### Calculated formation energy and minimum direct gap of crystals of space group Fd-3m that contain oxygen

Below are 8 crystals of space group Fd-3m that contain oxygen. The formation energy and minimum direct gap in the table come from PBE calculations run in SIESTA 5.4.2.

```
crystal,formation energy (eV/atom),minimum direct gap (eV)
Ta2Cd2O7,-2.327,2.4
In2Ge2O7,-1.626,0.9
Y2Ge2O7,-2.670,2.8
Lu2Ge2O7,-2.626,2.9
Sc2Sn2O7,-2.341,2.5
Nb2Cd2O7,-2.178,2.3
Cd2Sb2O7,-1.191,0.3
Ga2Ge2O7,-1.540,0.7
```

There is a tendency for the minimum direct gap to be smaller where the formation energy is higher. Compare Lu2Ge2O7 with Y2Ge2O7: at -2.626 eV/atom against -2.670 eV/atom, the formation energy of Lu2Ge2O7 is higher, while its minimum direct gap of 2.9 eV is larger than the 2.8 eV of Y2Ge2O7. Of all entries, Lu2Ge2O7 has the largest minimum direct gap (2.9 eV), while the minimum direct gap of Cd2Sb2O7 is smallest (0.3 eV).